### Crystals of the CsCl type: maximum zone-centre phonon frequency without LO shift and lattice parameter a

For 11 crystals of the CsCl type we calculated the maximum zone-centre phonon frequency without LO shift and lattice parameter a with AM05, using VASP. The results are collected in the table below. The column for mean atomic mass requires no calculation, since it is fixed by the formula of each crystal.

| crystal | max. phonon at Γ, no LO shift (cm⁻¹) | a (Å) | mean atomic mass (u) |
|---|---|---|---|
| ScAg | 168.5 | 3.39 | 76.4 |
| YMg | 231.5 | 3.77 | 56.6 |
| AlIr | 300.0 | 2.99 | 109.6 |
| YZn | 149.6 | 3.53 | 77.1 |
| AlCo | 346.1 | 2.82 | 43.0 |
| AlNi | 309.4 | 2.86 | 42.8 |
| BaHg | 72.5 | 4.11 | 169.0 |
| YCu | 147.1 | 3.43 | 76.2 |
| MgCu | 244.3 | 3.12 | 43.9 |
| CuAg | 200.9 | 3.04 | 85.7 |
| ZnCu | 212.0 | 2.91 | 64.5 |

At 4.11 Å, the lattice parameter a of BaHg is the largest in the set. The smallest value, 2.82 Å, belongs to AlCo. A higher maximum zone-centre phonon frequency without LO shift is, on the whole, accompanied by a smaller lattice parameter a. The comparison of YMg with ScAg runs counter to this trend. Although YMg has the higher maximum zone-centre phonon frequency without LO shift of the two (231.5 cm⁻¹ against 168.5 cm⁻¹), its lattice parameter a is larger (3.77 Å against 3.39 Å). MgCu and ZnCu likewise run against the trend, since MgCu has the higher maximum zone-centre phonon frequency without LO shift (244.3 cm⁻¹ against 212.0 cm⁻¹) but a larger lattice parameter a (3.12 Å against 2.91 Å). Averaged over the 3 crystals that contain aluminium, the lattice parameter a is 2.89 Å. For the other crystals the mean is 3.41 Å.